## Mean nearest-neighbour distance and minimum direct gap of films with (11-20) faces that contain nitrogen from calculation

The mean nearest-neighbour distance and minimum direct gap shown in the table for 8 films with (11-20) faces that contain nitrogen are not measured but computed, using PBEsol as implemented in Quantum ESPRESSO.

```
crystal              crystal structure                    film  mean nearest-neighbour distance (Å)  minimum direct gap (eV)
CdSiN2(11-20)                      R3m                   4.7 Å                                1.806                    0.949
CdGeN2(11-20)                     P3m1                   6.6 Å                                1.899                    0.257
Al5Ga2In3N10(11-20)                  –  8 Å, Ga at the surface                                1.902                    1.292
Al2PN(11-20)                      P3m1                   3.5 Å                                1.911                    2.677
MgSnN2(11-20)                      R3m                   6.8 Å                                2.011                    0.409
AlGaAsN(11-20)                    P3m1                   7.0 Å                                2.013                    0.906
Y2ScInN4(11-20)                    R3m                   6.7 Å                                2.157                    1.121
Sr2IN(11-20)                      R-3m                   5.9 Å                                2.667                    0.455
```

In this table, the minimum direct gap and the mean nearest-neighbour distance show no clear relation to each other. Of all the crystals in the table, Sr2IN(11-20) has the largest mean nearest-neighbour distance, at 2.667 Å, whereas CdSiN2(11-20) has the smallest mean nearest-neighbour distance, at 1.806 Å.